The table below lists the minimum optical phonon frequency, effective hole mass and lattice parameter b of 10 crystals of space group Cmmm that contain oxygen. All values were calculated with PBEsol in GPAW.

```
crystal,min. optical phonon at Γ (cm⁻¹),hole mass (mₑ),b (Å)
Si3GeO8,194.6,1.25,6.0514
Si3SnO8,172.9,1.34,6.2288
ZrSiO4,133.9,1.69,6.5508
HfSnO4,117.9,1.68,6.8348
GeSnO4,113.5,1.34,6.5603
Hf2GeSnO8,80.6,1.74,6.7239
ZrSi3O8,-79.3,1.70,6.3051
NbBiO4,-185.1,0.35,7.2648
TaSbO4,-186.8,1.26,7.1910
ZrTeO4,-253.4,2.49,7.0032
```

At the top end, the minimum optical phonon frequency of Si3GeO8 was 194.6 cm⁻¹. At the bottom end was ZrTeO4, with a minimum optical phonon frequency of -253.4 cm⁻¹. I found that a larger lattice parameter b usually went together with a lower minimum optical phonon frequency. An exception to this was HfSnO4: its lattice parameter b (6.8348 Å) was larger than that of ZrSi3O8 (6.3051 Å), but its minimum optical phonon frequency (117.9 cm⁻¹) was higher than that of ZrSi3O8 (-79.3 cm⁻¹). In the table of phonon frequencies, a negative value stood for an imaginary frequency, which meant that the structure was not stable in this form.